Here are the density of states near the Fermi level and lattice parameter a of 6 crystals of the NiAs type. None of these values is taken from experiment: each comes from my own PBE calculation in VASP.

```
crystal  DOS within 0.2 eV of the Fermi level (states/eV per atom)   a (Å)
CrP                                                            0.6  3.0785
MoP                                                            0.4  3.2310
MoC                                                            0.4  2.9158
WP                                                             0.4  3.2264
MgAu                                                           0.3  4.2408
CdTe                                                           0.2  4.3412
```

Crystals with a higher density of states near the Fermi level mostly have a smaller lattice parameter a. Not every pair follows this. For CrP the density of states near the Fermi level is 0.6 states/eV per atom and for MoC it is 0.4 states/eV per atom, so CrP has the higher density of states near the Fermi level, yet the lattice parameter a of CrP, 3.0785 Å, is larger than that of MoC, 2.9158 Å.